Below are the minimum direct gaps of 6 crystals that contain potassium. The calculations used vdW-DF as implemented in SIESTA. All structures had been relaxed beforehand with r2SCAN. Mean atomic masses need no calculation of the kind above. They are read off the chemical formula.

```
crystal   structure  mean atomic mass (u)  minimum direct gap (eV)
K2TeI6        Fm-3m                 107.5                      1.6
KBaGeO3F      P-6m2                  45.2                      3.0
KCdGeO3F      P-6m2                  41.6                      1.1
KSrGeO3F      P-6m2                  38.0                      2.9
K2NbVO6       Fm-3m                  31.8                      0.6
K3SiH7       P4/mbm                  13.9                      3.5
```

The minimum direct gap is largest for K3SiH7, at 3.5 eV, and smallest for K2NbVO6, at 0.6 eV. Knowing the minimum direct gap of a crystal in this table tells little about its mean atomic mass.